This table covers 8 crystals that contain tellurium. The columns give Fermi velocity and density of states near the Fermi level, calculated with SCAN in VASP. Before these calculations, the structures had been relaxed with PBE. The mean atomic mass follows directly from the formula. It was not calculated.

```
crystal	mean atomic mass (u)	mean Fermi velocity (×10⁵ m/s)	DOS within 0.2 eV of the Fermi level (states/eV per atom)
TeSeO2 (P4/mmm)	60	3.8	0.75
Ga2TeS (R-3m)	75	8.3	0.43
Cu2TeSe (P-6m2)	83	6.3	0.55
In2TeC (R-3m)	92	8.4	0.32
In2TeS (R-3m)	97	7.1	0.50
AgTe (rock salt)	118	9.4	0.53
AgTe (wurtzite)	118	5.0	0.74
Hg2TeS (R-3m)	140	5.6	0.54
```

Sorted by density of states near the Fermi level, the crystals show a mostly falling Fermi velocity. A crystal with a higher density of states near the Fermi level usually has a lower Fermi velocity. AgTe (rock salt) and Ga2TeS break the trend. The density of states near the Fermi level is higher for AgTe (rock salt) (0.53 states/eV per atom) than for Ga2TeS (0.43 states/eV per atom). The Fermi velocity is higher for AgTe (rock salt) (9.4 ×10⁵ m/s) than for Ga2TeS (8.3 ×10⁵ m/s). TeSeO2 has the highest density of states near the Fermi level in the table, 0.75 states/eV per atom. The lowest density of states near the Fermi level belongs to In2TeC, with 0.32 states/eV per atom.